# Table of volume per atom and density for crystals of space group R3c

Calculations with PET-OMat-S+D3(BJ) in UPET give the volume per atom and density of 13 crystals of space group R3c. The table collects the results. Unlike the other columns, the mean atomic mass requires no calculation. The formula determines it.

| crystal | mean atomic mass (u) | volume per atom (Å³) | density (g/cm³) |
|---|---|---|---|
| AlGaO3 | 28.94 | 9.22 | 5.21 |
| LiTaO3 | 47.18 | 10.55 | 7.43 |
| TiVO3 | 29.36 | 10.66 | 4.57 |
| LiNbO3 | 29.57 | 10.72 | 4.58 |
| ScGaO3 | 32.54 | 10.80 | 5.00 |
| GaInO3 | 46.51 | 11.29 | 6.84 |
| NaNbO3 | 32.78 | 12.25 | 4.44 |
| AgNbO3 | 49.75 | 12.47 | 6.62 |
| Cu3SbS3 | 58.37 | 17.22 | 5.63 |
| AlInS3 | 47.60 | 19.25 | 4.11 |
| ZnSnS3 | 56.05 | 20.06 | 4.64 |
| Au3SbS3 | 115.55 | 21.39 | 8.97 |
| K3SbSe4 | 69.37 | 31.13 | 3.70 |

The volume per atom reaches its maximum for K3SbSe4 and its minimum for AlGaO3. The two values are 31.13 Å³ and 9.22 Å³. The volume per atom and the mean atomic mass tend to rise together. Where the volume per atom is larger, the mean atomic mass is mostly higher too. Compare ScGaO3 and LiTaO3. The volume per atom of ScGaO3 is larger, at 10.80 Å³ against 10.55 Å³. Yet its mean atomic mass is lower: 32.54 u against 47.18 u.